Properties of crystals that contain oxygen: maximum atomic spin moments

Using VASP, the maximum atomic spin moments of 19 crystals that contain oxygen were calculated with r2SCAN. The results are tabulated below. Structural relaxation had been carried out separately, with PBEsol, prior to these calculations. Unlike the other columns, the mean atomic mass follows from the formula alone. The synthesis of all of these crystals is not shown to be possible by such calculations. Some exist only on paper.

```
crystal	structure	max. spin moment of an atom (μB)	mean atomic mass (u)
MoPO5	P4/n	0.9	30
Sm2TeO2	I4/mmm	4.9	92
TiV3O8	P2/m	1.3	27
Cr3WO8	Cmmm	2.6	39
Sr2RuSnO6	I4/m	1.5	49
LaFe3O6	P3m1	4.1	40
Gd2AlGaO6	R3	6.8	51
TiVO4	Pnc2	1.0	27
Al2CuO4	spinel	0.7	26
FeO	rock salt	3.7	36
Co2SiO4	spinel	2.7	30
LaCrAsO	P4/nmm	2.7	70
AlCoO3	cubic perovskite	0.0	27
CoNiPd2O4	P2/m	1.1	49
LaSc2TiO6	P-3m1	1.0	37
TaFePb4O8	Cmmm	4.1	85
Co3O4	Fd-3m	2.5	34
InFeO3	cubic perovskite	3.1	44
Co2TeO	P3m1	2.4	65
```

Gd2AlGaO6 shows the largest maximum atomic spin moment of the table and AlCoO3 the smallest. Where the mean atomic mass is higher, the maximum atomic spin moment is usually larger too. Not all crystals follow this pattern. For CoNiPd2O4, the mean atomic mass is 49 u and thus higher than the 30 u of Co2SiO4, while the maximum atomic spin moment of CoNiPd2O4 (1.1 μB) is smaller than that of Co2SiO4 (2.7 μB). Another exception is found for Co2TeO and FeO. Although Co2TeO has the higher mean atomic mass (65 u against 36 u), its maximum atomic spin moment of 2.4 μB is smaller than that of FeO (3.7 μB). Among the listed crystals, 3 contain titanium. Their mean maximum atomic spin moment is 1.1 μB, compared with 2.7 μB for the rest.